Calculated band gaps for crystals that contain fluorine

We run PBEsol+D3(BJ) calculations in VASP on 6 crystals that contain fluorine and collect their band gaps in the table below. The structures we start from come out of an earlier relaxation with HSE06+D3, not with the method used here. The mean atomic mass in the table doesn't come from the calculations. We get it straight from the formula.

\begin{tabular}{lrrr}
\hline
crystal & structure & band gap (eV) & mean atomic mass (u) \\
\hline
PbF4 & C2/c & 1.08 & 56.64 \\
SnF4 & C2/c & 2.65 & 38.94 \\
AsOF & Cc & 4.14 & 36.64 \\
GeF4 & C2/c & 5.81 & 29.72 \\
SiF4 & C2/c & 7.86 & 20.82 \\
CF4 & C2/c & 9.38 & 17.60 \\
\hline
\end{tabular}

Here band gap and mean atomic mass put the crystals in exactly opposite orders. The band gap runs from 1.08 eV for PbF4 up to 9.38 eV for CF4. In the series CF4 9.38 eV, SiF4 7.86 eV, GeF4 5.81 eV, SnF4 2.65 eV, PbF4 1.08 eV, one element moves down its group, and the band gap drops at every step.